# Calculated band gaps for crystals that contain gallium

VASP calculations at the PBE0 level gave the band gaps of the 15 crystals that contain gallium listed here. All calculations use structures relaxed earlier with PBE. Mean atomic mass comes from the formula, not from the calculations.

| crystal | mean atomic mass (u) | band gap (eV) |
|---|---|---|
| AlGa6Sb7 (Cm) | 92.7 | 1.187 |
| Al3GaO6 (R3) | 24.7 | 7.125 |
| ScGaBN3 (P3m1) | 27.9 | 4.061 |
| Al3Ga2InN6 (P3m1) | 34.9 | 3.123 |
| Ga2SbAs (P3m1) | 84.0 | 0.555 |
| GaIn2As3 (P3m1) | 87.4 | 0.373 |
| AlGaSbAs (Pm) | 73.3 | 1.349 |
| AlGaB2N4 (Pm) | 21.8 | 5.903 |
| Ga3BAs4 (P-43m) | 65.0 | 1.874 |
| GaIn3O6 (R3) | 51.0 | 3.399 |
| GaInO3 (P6_3/mmc) | 46.5 | 3.646 |
| LaGaO3 (R-3c) | 51.3 | 5.804 |
| Sc2AlGaN4 (P-1) | 30.3 | 2.942 |
| Sc2AlGaO6 (Cm) | 28.3 | 6.058 |
| GaSbTe3 (Cc) | 114.9 | 1.755 |

Crystals with a larger band gap mostly have a lower mean atomic mass. LaGaO3 runs against this: its band gap is larger than that of Sc2AlGaN4 (5.804 eV against 2.942 eV), but its mean atomic mass is higher (51.3 u against 30.3 u). Another pair runs against the tendency: GaSbTe3 has the larger band gap (1.755 eV, against 0.555 eV for Ga2SbAs) but the higher mean atomic mass (114.9 u, against 84.0 u).